**Effective hole mass, band gap and effective electron mass of crystals of space group R-3m**

For 12 crystals of space group R-3m we calculated effective hole mass, band gap and effective electron mass with LDA, using FLEUR MaX-R8.1, and collected the results in the table. Before these calculations, the structures were relaxed with PBE.

```
crystal	hole mass (mₑ)	band gap (eV)	electron mass (mₑ)
Ba2TeO	0.466	1.0	0.431
SiGe5N8	0.761	2.0	0.412
CsLuS2	0.492	1.9	0.446
LiAsO2	0.995	1.0	0.414
LiSbO2	1.104	0.5	0.384
NaBiO2	2.563	0.9	0.336
Li4SeS	0.625	2.8	0.386
NaLuS2	0.474	2.1	0.512
KLuS2	0.475	2.1	0.517
KBiO2	2.589	0.9	0.342
LiBiO2	1.127	1.1	0.371
RbLuS2	0.478	2.1	0.502
```

In most pairs, the crystal with the larger effective electron mass has the smaller effective hole mass. LiAsO2 and Li4SeS go against this. The effective electron mass is 0.414 mₑ for LiAsO2 and 0.386 mₑ for Li4SeS, while the effective hole mass is 0.995 mₑ for LiAsO2 and 0.625 mₑ for Li4SeS, so LiAsO2 has the larger effective hole mass despite its larger effective electron mass. Likewise, KLuS2 has a larger effective electron mass than Ba2TeO (0.517 mₑ and 0.431 mₑ), but the effective hole mass of KLuS2 is larger, at 0.475 mₑ for KLuS2 against 0.466 mₑ for Ba2TeO. The effective hole mass grows steadily along LiBiO2 1.127 mₑ, NaBiO2 2.563 mₑ, KBiO2 2.589 mₑ, where a single element is replaced by the next one down its group. As usual for LDA, the calculated band gaps are likely smaller than the measured ones.